Maximum gap near the Fermi level and maximum atomic spin moment of point defects in crystals that contain oxygen

The table lists the maximum gap near the Fermi level and maximum atomic spin moment of 10 point defects in crystals that contain oxygen. All values were calculated with PBEsol in GPAW 26.7.0. The geometries come from an earlier relaxation with r2SCAN.

```
crystal    crystal structure                            defect  max. gap near the Fermi level (eV)  max. spin moment of an atom (μB)
ZnI2O6                  P2_1                          12.5% Si                               2.564                              0.14
Y2O3                   P-3m1                          11.1% As                               2.149                              0.21
TaVO5                 P2_1/m                              5% N                               0.771                              0.23
MgZn2O3                 P3m1                           8.33% N                               0.960                              0.24
TiO2                  P6_222                          5.56% Br                               3.251                              0.24
MgMn2O8                    –  W-doped, sheet, cell of 33 atoms                               1.786                              0.25
ZrHfTi2O8                 Pm         N-doped, cell of 24 atoms                               1.813                              0.28
SiO2                      C2                           6.25% N                               4.654                              0.29
MoPO5                   P4/n                              5% N                               1.553                              0.76
MnH4Cl2O2               C2/m        Se-doped, cell of 36 atoms                               0.792                              4.39
```

There is no clear tendency linking the maximum atomic spin moment to the maximum gap near the Fermi level here.